Using PBEsol calculations run in SIESTA, the minimum optical phonon frequency, transverse speed of sound, Poisson's ratio and maximum zone-centre phonon frequency without LO shift were determined for 14 crystals that contain nickel. The results are shown below.

| crystal | structure | min. optical phonon at Γ (cm⁻¹) | transverse speed of sound (km/s) | Poisson's ratio | max. phonon at Γ, no LO shift (cm⁻¹) |
|---|---|---|---|---|---|
| TiNiSi | half-Heusler | 312 | 4.5 | 0.256 | 353.38 |
| Mg3Ni | Cu3Au type | 133 | 3.1 | 0.288 | 362.60 |
| NiSi2 | fluorite | 314 | 3.3 | 0.344 | 338.82 |
| InNi2Cu | P4/mmm | 117 | 2.6 | 0.323 | 265.70 |
| NiCu6Pt | P4/mmm | 108 | 2.4 | 0.353 | 292.09 |
| NiAg5Sn2 | Pmm2 | 45 | 1.8 | 0.367 | 191.81 |
| NiCu | P4/mmm | 220 | 2.9 | 0.343 | 315.44 |
| NiPd3 | Cu3Au type | 156 | 2.6 | 0.343 | 253.35 |
| InNiSn | half-Heusler | 148 | 2.3 | 0.303 | 187.66 |
| FeNi3 | Cu3Au type | 213 | 3.6 | 0.296 | 300.81 |
| NiCu2PbS4 | I-4 | 68 | 1.6 | 0.410 | 335.64 |
| TiNi3 | Cu3Au type | 182 | 3.6 | 0.289 | 255.89 |
| NiAuSn8 | C222 | 42 | 1.7 | 0.330 | 174.78 |
| MgNi4S6 | R-3 | 125 | 2.8 | 0.362 | 412.65 |

Among all entries, the highest transverse speed of sound is found for TiNiSi and the lowest transverse speed of sound for NiCu2PbS4, with values of 4.5 km/s and 1.6 km/s respectively. Sorting the crystals by transverse speed of sound reveals a general tendency for the minimum optical phonon frequency to be higher where the transverse speed of sound is higher. A counterexample is provided by InNi2Cu, whose transverse speed of sound of 2.6 km/s is higher than the 2.3 km/s of InNiSn, while its minimum optical phonon frequency of 117 cm⁻¹ is lower than that of InNiSn, which is 148 cm⁻¹. Another such case concerns Mg3Ni and NiPd3. Of the two, Mg3Ni has the higher transverse speed of sound, 3.1 km/s as opposed to 2.6 km/s. Even so, its minimum optical phonon frequency is lower, with 133 cm⁻¹ for Mg3Ni and 156 cm⁻¹ for NiPd3. For the 3 crystals that contain tin, the transverse speed of sound averages 1.9 km/s. The remaining entries average 3.0 km/s.